## Computed mean nearest-neighbour distance, lattice parameter c, lattice parameter b and band gap of crystals of space group Cmm2 that contain selenium

The table lists the mean nearest-neighbour distance, lattice parameter c, lattice parameter b and band gap of 8 crystals of space group Cmm2 that contain selenium, calculated with LDA in VASP.

```
crystal,mean nearest-neighbour distance (Å),c (Å),b (Å),band gap (eV)
SiGeSn2Se8,2.50,7.6926,8.712,0.000
ZnCd3Te2Se2,2.56,6.0983,8.691,0.447
ZnCd3Se2S2,2.42,5.7819,8.204,0.786
WTeSe3O3,2.11,5.5040,9.520,0.000
ZnIn2Se2S2,2.39,5.4040,8.013,0.948
ZnAl2Se2S2,2.31,5.3661,7.498,2.031
ZnGa2Se2S2,2.32,5.3526,7.506,1.313
Sc2ZnSe2S2,2.38,5.2831,8.078,1.643
```

ZnAl2Se2S2 2.031 eV, ZnGa2Se2S2 1.313 eV, ZnIn2Se2S2 0.948 eV: each step moves one element down its group, and each step lowers the band gap. In most pairs of crystals, the one with the larger lattice parameter b has the smaller band gap. Compare Sc2ZnSe2S2 with ZnIn2Se2S2: Sc2ZnSe2S2 has the larger lattice parameter b (8.078 Å versus 8.013 Å) but the larger band gap (1.643 eV versus 0.948 eV).